# Distance to the site's neighbours and change in volume per atom of tin-doped crystals that contain silicon from calculation

The following table gives calculated values of distance to the site's neighbours and change in volume per atom for 10 tin-doped crystals that contain silicon. The calculations were carried out in UPET at the PET-OMat-S level.

| crystal | crystal structure | defect | mean distance to neighbours (Å) | change in volume (%) |
|---|---|---|---|---|
| Si3GeC2 | Pm | Sn-doped, cell of 24 atoms | 2.45 | 2.4 |
| SiS2 | I-42d | Sn-doped, cell of 48 atoms | 2.43 | 1.9 |
| BaSi2 | P4_332 | Sn-doped, cell of 48 atoms | 2.69 | 1.3 |
| HfSiO4 | I4_1/amd | Sn-doped, cell of 36 atoms | 2.22 | 0.1 |
| Si6GeC5 | P31m | Sn-doped, cell of 36 atoms | 2.20 | 2.2 |
| FeCo2Si | Heusler | Sn-doped, cell of 32 atoms | 2.56 | 2.6 |
| WSi2 | P6_222 | Sn-doped, cell of 27 atoms | 2.73 | 2.6 |
| YSi3 | I4/mmm | Sn-doped, cell of 32 atoms | 2.75 | 2.1 |
| Mg4SiGeO8 | P3m1 | Sn-doped, cell of 28 atoms | 2.43 | 7.5 |
| HfSi2 | Cmcm | Sn-doped, cell of 30 atoms | 2.81 | 1.8 |

In the present set, the change in volume per atom varies without any clear dependence on the distance to the site's neighbours. Sn-doped Si3GeC2 and Sn-doped Mg4SiGeO8 have nearly the same distance to the site's neighbours, 2.45 Å and 2.43 Å, but clearly different values of change in volume per atom, namely 2.4 % and 7.5 %. At the upper end of the distance to the site's neighbours values stands Sn-doped HfSi2 with 2.81 Å, and at the lower end stands Sn-doped Si6GeC5 with 2.20 Å. Averaged over the 3 crystals that contain germanium, the distance to the site's neighbours comes to 2.36 Å, compared with 2.60 Å for the others.